Progress table: band gaps of crystals that contain phosphorus

The table below lists the band gaps I have calculated so far for 17 crystals that contain phosphorus, using PBE+D3(BJ) in GPAW. Before these calculations, the structures had been relaxed with PBE. The mean atomic mass in the table is not a calculated result. It follows directly from the formula of each crystal.

```
crystal,structure,mean atomic mass (u),band gap (eV)
BPC2,P222_1,16,0.78
Al4GaInB2P8,Pm,35,0.75
Al7As4P3,C2,42,1.51
Ga4PN3,P3m1,44,0.00
Al2GaInP4,Cm,45,1.57
AlGa2AsPN,C222_1,48,0.72
Al2Ga2InAs2P3,Cm,55,1.11
CdP2,Pna2_1,58,1.42
Ga2AsP,R3m,61,0.76
AlGaIn3As2P3,Cm,68,0.52
Ga3SbAsP,P3m1,73,0.00
AlIn2As2P,Cm,73,0.46
Ga6SbPSe4,C2/m,74,0.00
GaSb2AsP2,P3m1,75,0.00
Ga5Sb2As2P,Cm,77,0.00
GaIn3As3P,Amm2,84,0.00
Ga6SbPTe4,C2/m,90,0.00
```

Broadly, a crystal with a higher mean atomic mass has a smaller band gap in these results. I note an exception in Ga2AsP compared with Ga4PN3: its mean atomic mass is higher (61 u versus 44 u), while its band gap is larger (0.76 eV versus 0.00 eV). Averaged over the 5 crystals that contain antimony, the band gap is 0.00 eV. For the rest it is 0.80 eV.